The following table gives calculated effective electron mass, minimum optical phonon frequency and effective hole mass for 8 crystals of three elements. The calculations used PBE+D4 as implemented in CP2K 2026.2.

| crystal | structure | electron mass (mₑ) | min. optical phonon at Γ (cm⁻¹) | hole mass (mₑ) |
|---|---|---|---|---|
| NaLiC2 | Imm2 | 1.2 | 175.3 | 1.71 |
| K2BrCl | P4/mmm | 0.4 | 49.5 | 1.44 |
| ZnSiN2 | R3m | 0.3 | 164.1 | 0.65 |
| Al2PN | Pmc2_1 | 0.2 | 135.3 | 0.45 |
| Zn3CdO4 | Amm2 | 0.1 | 54.6 | 0.24 |
| Cd2SeS | P3m1 | 0.1 | 30.1 | 0.25 |
| GaInSe2 | P6_3mc | 0.1 | -65.1 | 0.13 |
| ZnHgS2 | P-4m2 | 0.1 | 41.0 | 0.17 |

The minimum optical phonon frequency ranges from -65.1 cm⁻¹ for GaInSe2 to 175.3 cm⁻¹ for NaLiC2. In most pairs of crystals, the one whose minimum optical phonon frequency is higher also has the larger effective hole mass. Al2PN has a higher minimum optical phonon frequency than K2BrCl (135.3 cm⁻¹ against 49.5 cm⁻¹), yet its effective hole mass is smaller, at 0.45 mₑ against 1.44 mₑ.

Following common practice, the table gives imaginary phonon frequencies as negative numbers. A structure with such a frequency is not stable in the form shown.